Calculated density of states near the Fermi level, bulk modulus, elastic constant C44 and basal-plane Drude plasma energy of crystals of three elements

For 9 crystals of three elements, the density of states near the Fermi level, bulk modulus, elastic constant C44 and basal-plane Drude plasma energy were calculated with PBEsol, using VASP 6.6.1, and the results are collected in the following table.

| crystal | DOS within 0.2 eV of the Fermi level (states/eV per atom) | bulk modulus (GPa) | C44 (GPa) | basal-plane Drude plasma energy (eV) |
|---|---|---|---|---|
| Y3Mg2In (P-3m1) | 0.96 | 51.9 | 25.7 | 2.63 |
| Hf2CO (P-3m1) | 0.24 | 228.2 | 99.7 | 2.98 |
| In2Ni3Sn (P6/mmm) | 0.56 | 123.8 | 50.7 | 3.68 |
| TiAlAg (I4mm) | 0.51 | 122.1 | 85.8 | 3.89 |
| YNi2P2 (I4/mmm) | 0.30 | 162.0 | 115.5 | 4.01 |
| HfNbSi2 (P4/mmm) | 0.62 | 142.4 | 22.2 | 4.25 |
| SrAg2Ge2 (I4/mmm) | 0.30 | 72.9 | 42.1 | 4.92 |
| InNi2Cu (I4/mmm) | 0.37 | 165.0 | 93.2 | 5.15 |
| YHfN2 (R-3m) | 0.22 | 228.1 | 182.4 | 6.25 |

The elastic constant C44 ranges from 22.2 GPa for HfNbSi2 to 182.4 GPa for YHfN2. The table shows a broad inverse tendency: where the density of states near the Fermi level is higher, the elastic constant C44 is usually lower. One departure concerns TiAlAg and SrAg2Ge2. With a density of states near the Fermi level of 0.51 states/eV per atom, TiAlAg exceeds SrAg2Ge2 (0.30 states/eV per atom), while its elastic constant C44, at 85.8 GPa, is higher than that of SrAg2Ge2, at 42.1 GPa.